### Point defects in crystals that contain ruthenium and their calculated density of states near the Fermi level and defect formation energy

This entry collects the density of states near the Fermi level and defect formation energy of 16 point defects in crystals that contain ruthenium. The values are results of PBEsol calculations performed with VASP 6.6.1.

```json
[
  {"crystal": "RuTe2", "crystal structure": "Pa-3", "defect": "O interstitial, cell of 25 atoms", "DOS within 0.4 eV of the Fermi level (states/eV per atom)": 0.1, "defect formation energy (eV)": 0.7},
  {"crystal": "NbAl2Ru3", "crystal structure": "Cmmm", "defect": "B interstitial, cell of 25 atoms", "DOS within 0.4 eV of the Fermi level (states/eV per atom)": 0.2, "defect formation energy (eV)": 1.4},
  {"crystal": "HfRu", "crystal structure": "Cmmm", "defect": "Ru vacancy, −2% biaxial strain in the (110) plane, cell of 31 atoms", "DOS within 0.4 eV of the Fermi level (states/eV per atom)": 0.3, "defect formation energy (eV)": 2.4},
  {"crystal": "PdRuSi4", "crystal structure": "R-3m", "defect": "Si-on-Pd antisite, cell of 24 atoms", "DOS within 0.4 eV of the Fermi level (states/eV per atom)": 0.4, "defect formation energy (eV)": 1.5},
  {"crystal": "YRu2Si2", "crystal structure": "I4/mmm", "defect": "Ru interstitial, cell of 26 atoms", "DOS within 0.4 eV of the Fermi level (states/eV per atom)": 0.5, "defect formation energy (eV)": 2.9},
  {"crystal": "AlCuRu", "crystal structure": "Fmmm", "defect": "Ru-on-Cu antisite, cell of 24 atoms", "DOS within 0.4 eV of the Fermi level (states/eV per atom)": 0.6, "defect formation energy (eV)": 0.5},
  {"crystal": "IrRu3O8", "crystal structure": "C2/m", "defect": "Ru vacancy (site 2 of 2), cell of 23 atoms", "DOS within 0.4 eV of the Fermi level (states/eV per atom)": 0.6, "defect formation energy (eV)": 4.1},
  {"crystal": "RuO2", "crystal structure": "rutile", "defect": "O interstitial, cell of 25 atoms", "DOS within 0.4 eV of the Fermi level (states/eV per atom)": 0.6, "defect formation energy (eV)": 4.6},
  {"crystal": "Ru", "crystal structure": "hcp", "defect": "C interstitial, cell of 37 atoms", "DOS within 0.4 eV of the Fermi level (states/eV per atom)": 0.8, "defect formation energy (eV)": 1.8},
  {"crystal": "Nb2PtRu", "crystal structure": "P4/mmm", "defect": "Nb-on-Pt antisite, cell of 32 atoms", "DOS within 0.4 eV of the Fermi level (states/eV per atom)": 0.8, "defect formation energy (eV)": 1.3},
  {"crystal": "RuW", "crystal structure": "WC type", "defect": "Ru vacancy, cell of 35 atoms", "DOS within 0.4 eV of the Fermi level (states/eV per atom)": 0.9, "defect formation energy (eV)": 3.2},
  {"crystal": "MnRu3", "crystal structure": "P6_3/mmc", "defect": "Ru-on-Mn antisite, cell of 24 atoms", "DOS within 0.4 eV of the Fermi level (states/eV per atom)": 0.9, "defect formation energy (eV)": 0.2},
  {"crystal": "Ru7Mo", "crystal structure": "Cmm2", "defect": "Ru vacancy (site 4 of 4), cell of 31 atoms", "DOS within 0.4 eV of the Fermi level (states/eV per atom)": 0.9, "defect formation energy (eV)": 3.5},
  {"crystal": "RuRe", "crystal structure": "R-3m", "defect": "Ru-on-Re antisite, cell of 32 atoms", "DOS within 0.4 eV of the Fermi level (states/eV per atom)": 1.0, "defect formation energy (eV)": 0.0},
  {"crystal": "IrRu", "crystal structure": "P4/mmm", "defect": "Ir vacancy, cell of 31 atoms", "DOS within 0.4 eV of the Fermi level (states/eV per atom)": 1.0, "defect formation energy (eV)": 3.2},
  {"crystal": "GaRu3", "crystal structure": "P6_3/mmc", "defect": "Ga-on-Ru antisite, cell of 24 atoms", "DOS within 0.4 eV of the Fermi level (states/eV per atom)": 1.3, "defect formation energy (eV)": -0.5}
]
```

Of the crystals in the table, the O interstitial in RuO2 has the highest defect formation energy, at 4.6 eV, and the Ga-on-Ru antisite in GaRu3 the lowest, at -0.5 eV. Comparison of the defect formation energy with the density of states near the Fermi level reveals no consistent tendency in either direction. Each defect is taken to be neutral. In computing its energy, atoms are exchanged with the pure elements.